Listed here are 15 films that contain tin, each with its band gap, electron affinity and ionisation energy as calculated in GPAW at the HSE06@PBE level. The crystal structures used here had been relaxed beforehand with PBE.

```
crystal          crystal structure                    film  band gap (eV)  electron affinity (eV)  ionisation energy (eV)
GeSnO4(010)                 P2_1/c                   9.4 Å          3.051                   6.332                    9.38
SnO2(110)                    I-42d                   8.3 Å          3.122                   6.309                    9.43
HfSnO4(100)                P-42_1m                   9.7 Å          4.000                   5.123                    9.12
SnS2(001)                    Fd-3m                  10.6 Å          1.739                   4.907                    6.65
SnSe2(110)                   I-42d                  17.8 Å          2.001                   4.793                    6.79
SnSeS(110)                    Imma                   5.4 Å          1.744                   4.629                    6.37
HfSnS4(110)                   Imma                   5.2 Å          2.123                   4.558                    6.68
MgSnP2(110)                  I-42d                   6.3 Å          1.296                   4.519                    5.82
BaAg2SnSe4(010)               I222                  11.6 Å          1.903                   4.065                    5.97
Zr2SnO6(010)                     –  8 Å, Sn at the surface          3.258                   3.915                    7.17
SnTe(110)                rock salt                  13.6 Å          0.781                   3.850                    4.63
Cd2SnF6(100)                I4/mmm                   4.0 Å          3.012                   3.847                    6.86
Ge2SnTe2S(010)                  Cm                   4.2 Å          1.510                   3.683                    5.19
SnPb2S3(010)                P2_1/m                   4.2 Å          2.236                   3.039                    5.28
SnC(110)               zinc blende         9.0 Å, H-capped          2.479                   2.488                    4.97
```

As a rule of thumb for this table, a higher ionisation energy goes along with a larger electron affinity, though not in every case. One exception to this is Zr2SnO6(010), which has a higher ionisation energy than SnS2(001) (7.17 eV against 6.65 eV), yet its electron affinity of 3.915 eV is smaller than the 4.907 eV of SnS2(001). Averaged over the 4 crystals that contain oxygen, the electron affinity is 5.420 eV, compared with 4.034 eV for the rest. Looking at the electron affinity, the values span from 2.488 eV for SnC(110) to 6.332 eV for GeSnO4(010).